Below, the table shows the work function and density of states near the Fermi level of 10 films that contain silicon, as we calculate them with optB88-vdW in VASP. We first relax all structures with PBE and then carry out the calculations on them.

| crystal | crystal structure | film | work function (eV) | DOS within 0.2 eV of the Fermi level (states/eV per atom) |
|---|---|---|---|---|
| ZrHfSi2(100) | P2_1/m | 15.9 Å | 3.832 | 0.471 |
| CaYAl4Si4(11-20) | – | 8 Å, Y at the surface | 4.114 | 0.501 |
| HfTiSi2(010) | Pmc2_1 | 15.4 Å | 4.173 | 0.615 |
| ZrTiSi2(100) | Pmn2_1 | 3.7 Å | 4.228 | 0.778 |
| WMoSi4(100) | Cmmm | 11.4 Å | 4.469 | 0.474 |
| Ti2ZnSi(110) | Pmmm | 9.0 Å | 4.701 | 1.078 |
| Nb2SiC(110) | P4/mmm | 4.8 Å | 4.744 | 0.533 |
| TiPdSi2(100) | Pmn2_1 | 7.8 Å | 4.767 | 0.566 |
| PtSi(001) | Pnma | 12.0 Å | 4.937 | 0.326 |
| Pt2SiGe(100) | Pmn2_1 | 3.7 Å | 5.053 | 0.487 |

The work function does not follow the density of states near the Fermi level in any clear way here. Averaged over the 4 crystals that contain titanium, the density of states near the Fermi level is 0.759 states/eV per atom. For the remaining crystals, the mean is 0.465 states/eV per atom. Ti2ZnSi(110) has the highest density of states near the Fermi level in the table (1.078 states/eV per atom), and PtSi(001) has the lowest density of states near the Fermi level (0.326 states/eV per atom).